Volume per atom, density and formation energy of crystals that contain oxygen

For 15 crystals that contain oxygen, the table gives the volume per atom, density and formation energy. These values come from calculations with MACE-MPA-0, carried out in MACE.

| crystal | structure | volume per atom (Å³) | density (g/cm³) | formation energy (eV/atom) |
|---|---|---|---|---|
| ZnSO4 | F-43m | 20.566 | 2.17 | −1.54 |
| Mg3SeO6 | R-3 | 10.630 | 3.87 | −2.09 |
| Ca4PdO6 | R-3c | 13.083 | 4.19 | −2.44 |
| KTaO3 | Cmcm | 20.528 | 4.34 | −2.64 |
| SrTiO3 | cubic perovskite | 12.264 | 4.97 | −3.30 |
| Cu4SO | P-43m | 16.520 | 5.06 | −0.27 |
| ScGaCu2O4 | P2/m | 12.332 | 5.15 | −1.96 |
| Ca2TaSbO6 | P4/mmm | 14.244 | 5.58 | −2.44 |
| LuY2ScO6 | Cm | 14.361 | 5.71 | −3.63 |
| Ba2LaTi3O8 | P4/mmm | 13.669 | 5.95 | −3.16 |
| ScTaSn2O6 | Amm2 | 14.504 | 6.40 | −2.48 |
| ZnSnO2 | R-3m | 13.244 | 6.77 | −1.09 |
| BaSr3Hf4O12 | Im-3m | 14.363 | 7.55 | −3.52 |
| LuCuO2 | R-3m | 14.675 | 7.65 | −2.60 |
| TaAg2SbO6 | R-3 | 12.522 | 8.15 | −1.60 |

Of all the crystals listed, Cu4SO has the highest formation energy (−0.27 eV/atom) and LuY2ScO6 the lowest (−3.63 eV/atom). Knowing the formation energy of a crystal in this table tells us little about its density.

Compare KTaO3 with LuCuO2. The formation energy is almost equal (−2.64 eV/atom against −2.60 eV/atom), while the density is 4.34 g/cm³ for the one and 7.65 g/cm³ for the other. If we separate out the 3 crystals that contain copper, their mean formation energy is −1.61 eV/atom, against −2.49 eV/atom for the rest.

Whether all of these crystals can be made is not something such calculations reveal. Some of them exist only on paper.